For 13 boron interstitials we ran PBE calculations in the unnamed plane-wave code. The table shows the resulting maximum shift of a host atom and defect formation energy.

\begin{tabular}{lrrrr}
\hline
crystal & crystal structure & defect & max. shift of a host atom (Å) & defect formation energy (eV) \\
\hline
Tl & hcp & B interstitial, −1\% biaxial strain in the (0001) plane, cell of 37 atoms & 0.073 & 2.78 \\
Ti8C5 & R-3m & B interstitial, cell of 27 atoms & 0.077 & -0.39 \\
Ta4Co2N & Fd-3m & B interstitial, cell of 29 atoms & 0.098 & 0.63 \\
TiCoGe & P-62m & B interstitial, cell of 28 atoms & 0.270 & 1.55 \\
ZrSi2 & Cmcm & B interstitial, cell of 31 atoms & 0.291 & 2.49 \\
CoSi & P2\_13 & B interstitial, cell of 33 atoms & 0.301 & 3.08 \\
Al4Cu3 & C2/m & B interstitial, cell of 36 atoms & 0.413 & 0.76 \\
BN & zinc blende & B interstitial, cell of 33 atoms & 0.695 & 11.20 \\
Sb & R-3m & B interstitial, cell of 33 atoms & 0.711 & 2.74 \\
W2MoN3 & R32 & B interstitial, cell of 25 atoms & 0.737 & 3.11 \\
ZrBe5 & P6/mmm & B interstitial, cell of 55 atoms & 0.747 & 2.23 \\
Ta2VB6 & R-3m & B interstitial, cell of 37 atoms & 0.761 & 5.42 \\
Ba2Hg3Pd7O14 & C2/m & B interstitial, cell of 27 atoms & 1.224 & -1.55 \\
\hline
\end{tabular}

We do not see any clear link between maximum shift of a host atom and defect formation energy for these crystals. The defect formation energy ranges from -1.55 eV for the B interstitial in Ba2Hg3Pd7O14 up to 11.20 eV for the B interstitial in BN. Averaged over the 3 crystals that contain nitrogen, the defect formation energy is 4.98 eV, compared with 1.91 eV for the rest. All defects here are neutral. Their energies refer to atoms exchanged with the pure elements.